Calculated values (r2SCAN+D3(BJ), VASP 6.6.1) of the distance to the site's neighbours and change in volume per atom are tabulated for 18 point defects in crystals that contain tin.

```
crystal       crystal structure                      defect  mean distance to neighbours (Å)  change in volume (%)
Hf2SnS6                   P-3m1  Cl-doped, cell of 36 atoms                             2.65                  -0.3
ZrSnSe4                   P-3m1  Ga-doped, cell of 24 atoms                             2.62                  -2.5
PtSnSe3S                   P3m1  Bi-doped, cell of 24 atoms                             2.94                   0.2
ZrHfSn2Se4S4               C2/m                     8.33% N                             2.09                  -1.8
ZrSn3Se8                  P-3m1                     6.25% I                             3.05                   3.5
SnS2                       R-3m  Zr-doped, cell of 36 atoms                             2.58                   0.2
ZnSnTe2                     R3m  Hg-doped, cell of 28 atoms                             2.78                   1.4
SnSe2                 CdI2 type  Al-doped, cell of 27 atoms                             2.60                  -4.0
PtSnS4                     C2/m  Cl-doped, cell of 36 atoms                             2.64                   0.0
GeSnS4                     P3m1                    6.25% Cl                             2.66                   1.1
HfSnSeS3                   P3m1  As-doped, cell of 24 atoms                             2.64                  -0.6
Sn4Se5S3                     Cm  In-doped, cell of 24 atoms                             2.69                  -0.2
GeSnSe3S                   P3m1  Bi-doped, cell of 24 atoms                             2.85                   4.3
Ge11Sn5                    P3m1                      20% Bi                             2.78                   2.6
Sn2Se3S                    P2/m                      25% Sb                             2.70                   1.4
Sn3Se4S2                     Cm   I-doped, cell of 27 atoms                             3.05                   4.4
HfTaSnSe6                  P3m1  Al-doped, cell of 36 atoms                             2.56                  -1.8
TiSnSe4                    P3m1  Sb-doped, cell of 24 atoms                             2.83                  -0.2
```

A mean distance to the site's neighbours of 2.48 Å is found for the 4 crystals that contain hafnium, against 2.77 Å for the rest. A tendency is seen for the distance to the site's neighbours to be larger in crystals whose change in volume per atom is larger. Zr-doped SnS2 and Cl-doped Hf2SnS6 run against this. Zr-doped SnS2 has the larger change in volume per atom (0.2 % against -0.3 %), but its distance to the site's neighbours, 2.58 Å, is smaller than the 2.65 Å of Cl-doped Hf2SnS6. GeSnS4 with 6.25% Cl and Sb-doped TiSnSe4 likewise depart from the tendency. The change in volume per atom of GeSnS4 with 6.25% Cl is larger (1.1 % against -0.2 %), but its distance to the site's neighbours, at 2.66 Å, is smaller than the 2.83 Å of Sb-doped TiSnSe4.